Table of Young's modulus, elastic constant C12, density and lattice parameter c for crystals of space group P4/nmm that contain arsenic

The table lists the Young's modulus, elastic constant C12, density and lattice parameter c of 6 crystals of space group P4/nmm that contain arsenic, calculated with PBEsol in the unnamed code.

| crystal | Young's modulus (GPa) | C12 (GPa) | density (g/cm³) | c (Å) |
|---|---|---|---|---|
| WSiAs | 221.54 | 163.27 | 10.4 | 7.65 |
| LaMnAs | 69.01 | 54.26 | 7.5 | 7.48 |
| MoSiAs | 230.40 | 153.66 | 7.3 | 7.65 |
| LiMgAs | 93.50 | 26.80 | 3.4 | 6.70 |
| ThAs2 | 118.56 | 83.97 | 9.1 | 8.41 |
| NaMgAs | 52.37 | 6.27 | 3.0 | 7.12 |

- For the Young's modulus, the extremes are MoSiAs at 230.40 GPa and NaMgAs at 52.37 GPa.
- A higher elastic constant C12 mostly goes with a higher Young's modulus in this table.
- Against this tendency, WSiAs has a higher elastic constant C12 than MoSiAs (163.27 GPa against 153.66 GPa) and still a lower Young's modulus (221.54 GPa against 230.40 GPa).